**Effective electron mass and maximum zone-centre phonon frequency without LO shift of crystals that contain lanthanum**

This table summarizes calculated values of effective electron mass and maximum zone-centre phonon frequency without LO shift for 7 crystals that contain lanthanum. Each value comes from PBEsol, as implemented in the unnamed plane-wave code.

| crystal | structure | electron mass (mₑ) | max. phonon at Γ, no LO shift (cm⁻¹) |
|---|---|---|---|
| LaTaPb2O6 | I4/m | 0.33 | 778 |
| LaSbO4 | Pbcn | 0.55 | 684 |
| LaScAl2O6 | P2_1/c | 0.57 | 865 |
| LaLuAl2O6 | I-42m | 0.71 | 758 |
| LaLuSc2O6 | R3 | 1.38 | 655 |
| Ca2LaTaO6 | Pmm2 | 0.59 | 811 |
| LaLuIn2O6 | R32 | 0.39 | 631 |

The maximum zone-centre phonon frequency without LO shift does not follow the effective electron mass in any recognizable way across these crystals. The largest effective electron mass in the table belongs to LaLuSc2O6 (1.38 mₑ), and the smallest to LaTaPb2O6 (0.33 mₑ).